# Calculated minimum optical phonon frequency, longitudinal speed of sound, density and Debye temperature of crystals of space group P2/m that contain copper

The following table holds calculated minimum optical phonon frequency, longitudinal speed of sound, density and Debye temperature for 13 crystals of space group P2/m that contain copper. The calculations used MACE-MPA-0 and were run in MACE 0.3.16.

\begin{tabular}{lrrrr}
\hline
crystal & min. optical phonon at Γ (cm⁻¹) & longitudinal speed of sound (km/s) & density (g/cm³) & elastic Debye temperature (K) \\
\hline
Li4FeCuO4 & 97 & 6.2 & 3.5 & 535.00 \\
Al5Cu & 70 & 5.7 & 3.5 & 341.74 \\
ScAlCu2O4 & 91 & 6.9 & 4.7 & 519.06 \\
ScInCu2O4 & 69 & 5.6 & 5.3 & 359.25 \\
AlInCu2O4 & 91 & 6.1 & 5.6 & 440.93 \\
ScIn3Cu4O8 & 33 & 5.2 & 5.7 & 331.66 \\
AlIn3Cu4O8 & 39 & 5.5 & 5.9 & 373.29 \\
InCu2BiO4 & 23 & 4.4 & 6.8 & 268.83 \\
In2NiCu & 44 & 4.1 & 8.0 & 278.71 \\
CoNi2Cu & 109 & 5.9 & 8.9 & 464.71 \\
Al2CuPt & 77 & 4.9 & 9.1 & 335.71 \\
Al3Cu3AgPt5 & 64 & 4.6 & 13.1 & 316.90 \\
CoCuPt2 & 68 & 4.6 & 15.3 & 320.61 \\
\hline
\end{tabular}

The 3 crystals that contain platinum have a mean density of 12.5 g/cm³, the others one of 5.8 g/cm³. On the whole, a higher longitudinal speed of sound goes with a lower density. The tendency does not hold for CoNi2Cu and ScIn3Cu4O8. Although CoNi2Cu has a higher longitudinal speed of sound (5.9 km/s, compared with 5.2 km/s), its density is higher: 8.9 g/cm³ against 5.7 g/cm³. Likewise, Al2CuPt has the higher longitudinal speed of sound when compared with InCu2BiO4 (4.9 km/s against 4.4 km/s), but the density of Al2CuPt, 9.1 g/cm³, is higher than that of InCu2BiO4, 6.8 g/cm³.